For 9 crystals of space group R3m, we report the volume per atom and density as obtained from calculations with PBE, run in VASP. The mean atomic mass listed here follows from the formula and is therefore independent of the calculations.

```
crystal,volume per atom (Å³),density (g/cm³),mean atomic mass (u)
Ga6BiPO14,12.17,5.474,40.10
K2ReBr3Cl3,31.19,3.611,67.83
MgHgPb3Te5,32.40,7.609,148.45
InBSbN,17.81,6.093,65.35
Al4BAs5,21.94,3.735,49.33
Si4Ge5Pb,23.94,4.734,68.27
ScGaIn3N5,14.96,5.873,52.92
ZnSiAs2,22.61,4.467,60.83
MnCrTe2,31.38,4.791,90.53
```

Of all entries, MgHgPb3Te5 has the largest volume per atom, at 32.40 Å³, while Ga6BiPO14 has the smallest volume per atom, at 12.17 Å³. A larger volume per atom mostly goes together with a higher mean atomic mass in this set, with some exceptions. An example that runs the other way is K2ReBr3Cl3, whose volume per atom of 31.19 Å³ is larger than the 23.94 Å³ of Si4Ge5Pb, while its mean atomic mass, 67.83 u, is lower than the 68.27 u found for Si4Ge5Pb.

Volumes calculated with PBE tend to be slightly larger than measured, which makes the resulting densities slightly too low. It should be kept in mind that calculations like these cannot tell whether all of the crystals can be made, and some of them have so far existed only on paper.